Calculated electron affinity, band gap and ionisation energy of films that contain indium

The table below lists the electron affinity, band gap and ionisation energy of 12 films that contain indium, all calculated with HSE06 in VASP 6.6.1. Structural relaxation had already been done with PBE, and the calculations use those structures.

```
crystal            crystal structure                    film  electron affinity (eV)  band gap (eV)  ionisation energy (eV)
In2SbP(110)                        –  8 Å, Sb at the surface                     3.4            1.3                     4.7
GaIn2Sb3(010)                   Imm2                  13.8 Å                     4.0            0.9                     4.8
InAs(10-10)                 wurtzite                  11.3 Å                     4.1            1.1                     5.2
In2TeC(11-20)                    R3m                   8.0 Å                     4.1            1.1                     5.3
Al2InSb2As(11-20)               P3m1                   6.6 Å                     4.6            0.8                     5.4
GaIn2As3(11-20)                 P3m1                   6.4 Å                     4.3            1.1                     5.4
Ga4InAs5(100)                   Imm2                   8.3 Å                     3.7            1.7                     5.4
In3SbP2(100)                    Imm2                   8.7 Å                     3.7            1.7                     5.4
In2AsP(11-20)                    R3m                   4.3 Å                     3.3            2.4                     5.7
AlInP2(11-20)                    R3m                  16.2 Å                     3.9            1.9                     5.8
CuInS2(110)                    I-42d                   5.9 Å                     4.0            2.0                     6.0
ZnAlInS4(11-20)                  R3m                   9.9 Å                     4.1            2.3                     6.4
```

In most cases, a crystal with a higher ionisation energy also has a larger band gap. Al2InSb2As(11-20) and In2SbP(110) run against this tendency: the ionisation energy of Al2InSb2As(11-20) is higher (5.4 eV against 4.7 eV), yet its band gap is smaller (0.8 eV against 1.3 eV). The band gap spans from 0.8 eV for Al2InSb2As(11-20) up to 2.4 eV for In2AsP(11-20).